Computed density, lattice parameter c and volume per atom of crystals of space group Aem2 that contain tin

The following table gives calculated density, lattice parameter c and volume per atom for 7 crystals of space group Aem2 that contain tin. The calculations used PET-OMAD-S as implemented in UPET 0.3.1. Unlike the other columns, the mean atomic mass derives from the formula rather than from the calculations.

| crystal | density (g/cm³) | mean atomic mass (u) | c (Å) | volume per atom (Å³) |
|---|---|---|---|---|
| ZnAu2SnSe4 | 7.24 | 112 | 11.713 | 25.637 |
| CdCu2SnTe4 | 6.07 | 109 | 12.268 | 29.719 |
| ZnCuAgSnTe4 | 6.05 | 108 | 12.279 | 29.720 |
| CdSnAs2 | 5.63 | 95 | 12.069 | 28.108 |
| GaSn | 6.23 | 94 | 8.166 | 25.107 |
| CdCu2SnSe4 | 5.79 | 84 | 11.445 | 24.148 |
| Cd2SiSnAs4 | 5.38 | 84 | 11.567 | 25.900 |

The lattice parameter c is largest for ZnCuAgSnTe4, with 12.279 Å, and smallest for GaSn, with 8.166 Å. Where the lattice parameter c is larger, the volume per atom is usually larger too. ZnAu2SnSe4 has a larger lattice parameter c than Cd2SiSnAs4 (11.713 Å against 11.567 Å), yet its volume per atom is smaller, at 25.637 Å³ against 25.900 Å³.